**Crystals that contain sulfur: volume per atom and formation energy**

In this section we compare 12 crystals that contain sulfur. With PBE in VASP 6.6.1, we calculate their volume per atom and formation energy, which the table lists.

```
crystal,volume per atom (Å³),formation energy (eV/atom)
Zr3Te2S (R32),22.2,-1.0431
Cd2SeS (Ima2),27.9,-0.6214
MgSn4Se2S3 (Cm),25.3,-0.5760
NbPtSe2S2 (Imm2),21.6,-0.5596
Be2CdHgS4 (P3m1),20.0,-0.5585
Cd5Te2Se2S (R3m),31.5,-0.5302
PtTeS (F-43m),25.9,-0.3579
InTl2SbS4 (P-42m),30.2,-0.2317
Hg2PbSeS2 (P3m1),31.3,-0.2115
Ag3AsS3 (R3c),22.8,-0.1053
Ga2CS (R3m),16.6,-0.0540
Hg2TeS (P4/mmm),25.6,0.3537
```

At 0.3537 eV/atom, the formation energy of Hg2TeS is the highest formation energy in the table. The lowest formation energy belongs to Zr3Te2S, with -1.0431 eV/atom. We find no clear connection between the volume per atom and the formation energy of these crystals. For the formation energy, we find a mean of -0.1388 eV/atom among the 3 crystals that contain mercury and a mean of -0.4532 eV/atom among the others. The densities may be slightly too low, since PBE usually gives volumes a little larger than measured.